## Films that contain titanium compared by ionisation energy, minimum direct gap and mean nearest-neighbour distance

For this exercise we calculated the ionisation energy, minimum direct gap and mean nearest-neighbour distance of 8 films that contain titanium with PBEsol, using VASP, and collected the results in the table.

\begin{tabular}{lrrrrr}
\hline
crystal & crystal structure & film & ionisation energy (eV) & minimum direct gap (eV) & mean nearest-neighbour distance (Å) \\
\hline
HfTiO4(100) & Pmn2\_1 & 5.8 Å & 7.638 & 4.1 & 1.8339 \\
TiSnSe4(110) & Imma & 10.4 Å & 5.726 & 0.5 & 2.5113 \\
Ti2O3(100) & Pnma & 3.9 Å & 4.494 & 0.5 & 1.9477 \\
TiGeO4(010) & Cmmm & 6.4 Å & 7.892 & 1.8 & 1.8434 \\
Sr2TiSnO6(100) & I4/m & 11.2 Å & 6.324 & 2.7 & 2.0461 \\
TiSnO4(010) & Cmmm & 13.3 Å & 7.330 & 1.8 & 1.9611 \\
MgTiO3(001) & C2/m & 12.7 Å & 6.568 & 3.0 & 1.9001 \\
TiO2(110) & P4\_2/mnm & 13.0 Å & 7.422 & 2.1 & 1.8656 \\
\hline
\end{tabular}

Compare the mean nearest-neighbour distance with the ionisation energy: where the first is larger, the second is usually lower. The tendency does not hold for Sr2TiSnO6(100) and Ti2O3(100). The mean nearest-neighbour distance of Sr2TiSnO6(100) is larger, 2.0461 Å against 1.9477 Å, but its ionisation energy, 6.324 eV, is higher than that of Ti2O3(100), 4.494 eV.

Although Ti2O3(100) and TiSnO4(010) agree closely in mean nearest-neighbour distance (1.9477 Å and 1.9611 Å), the ionisation energy of Ti2O3(100) is 4.494 eV and that of TiSnO4(010) is 7.330 eV. No crystal in the table exceeds TiSnSe4(110) in mean nearest-neighbour distance (2.5113 Å), and none falls below HfTiO4(100) (1.8339 Å).